Calculated mean nearest-neighbour distance and density of states near the Fermi level of crystals that contain tungsten

Below are the mean nearest-neighbour distance and density of states near the Fermi level of 9 crystals that contain tungsten. These were computed, not measured. We used r2SCAN as run in GPAW. Unlike the other columns, the mean atomic mass was not computed. It was derived from the formula.

```
crystal           mean atomic mass (u)  mean nearest-neighbour distance (Å)  DOS within 0.2 eV of the Fermi level (states/eV per atom)
Ta2WCN2 (Pm)                        98                                 2.08                                                      0.130
TaWO4 (I-4m2)                       71                                 1.99                                                      0.219
NbW2CN2 (Amm2)                      83                                 2.19                                                      0.312
TiWCN (R3m)                         64                                 2.13                                                      0.315
WCO (C2/m)                          71                                 1.89                                                      0.344
NbAl5AgW2 (Fmm2)                    78                                 2.63                                                      0.500
PtW (Pmma)                         189                                 2.74                                                      0.576
Ta5W3 (P2/m)                       182                                 2.76                                                      0.738
PtIrRuW (Pmm2)                     168                                 2.70                                                      0.804
```

The mean nearest-neighbour distance ranged from 1.89 Å for WCO to 2.76 Å for Ta5W3. We saw a tendency in the table. Where the mean atomic mass was higher, the mean nearest-neighbour distance was mostly larger too. An exception appeared with Ta2WCN2. Its mean atomic mass of 98 u exceeded the 78 u of NbAl5AgW2. Its mean nearest-neighbour distance of 2.08 Å was nonetheless smaller than that of NbAl5AgW2, which was 2.63 Å.